Each row is one of 6 crystals of two elements. The columns give minimum optical phonon frequency, formation energy, static permittivity and electronic permittivity. Every value was calculated with PBE+D3(BJ), using VASP 6.6.1.

```
crystal	min. optical phonon at Γ (cm⁻¹)	formation energy (eV/atom)	static relative permittivity	electronic relative permittivity
YI3 (P-31m)	42.66	-1.756	7.56	4.569
ZnSe (wurtzite)	50.14	-0.650	9.87	7.092
MoO3 (Ama2)	74.26	-1.919	10.27	4.245
BaCl2 (P-62m)	39.02	-2.717	11.77	3.297
SbI3 (R-3)	36.30	-0.669	16.09	7.581
HfS2 (CdI2 type)	152.47	-1.697	30.07	9.031
```

Sorting by formation energy roughly sorts by electronic permittivity too. The crystals with a higher formation energy mostly show a higher electronic permittivity. Compare ZnSe with HfS2. The formation energy of ZnSe is higher, at -0.650 eV/atom against -1.697 eV/atom. The electronic permittivity of ZnSe is lower, at 7.092 against 9.031. This breaks the trend.